**Calculated mean nearest-neighbour distance, net spin moment per atom and density of crystals of space group P4/mmm**

Below are 8 crystals of space group P4/mmm with their mean nearest-neighbour distance, net spin moment per atom and density. Every value comes from an r2SCAN calculation in the unnamed plane-wave code.

```
crystal     mean nearest-neighbour distance (Å)  net moment per atom (μB)  density (g/cm³)
CsLiCoF4                                   2.16                      0.00             4.06
NaFeBr4                                    2.74                      0.00             3.16
La2AlRuO6                                  2.07                      0.10             7.15
Sr2RuPbO6                                  2.16                      0.28             6.87
Nb2CoCu                                    2.68                      0.48             8.62
ZnFeO2                                     2.12                      1.01             6.47
MnFe4Co2Pt                                 2.50                      2.39             9.92
Mn2Fe4CoPt                                 2.51                      2.60             9.58
```

The highest density belongs to MnFe4Co2Pt (9.92 g/cm³), the lowest density to NaFeBr4 (3.16 g/cm³). The net spin moment per atom and the density tend to rise together: a larger net spin moment per atom usually comes with a higher density. The tendency does not hold for ZnFeO2 and La2AlRuO6. The net spin moment per atom of ZnFeO2 is larger (1.01 μB against 0.10 μB), but its density is lower (6.47 g/cm³ against 7.15 g/cm³).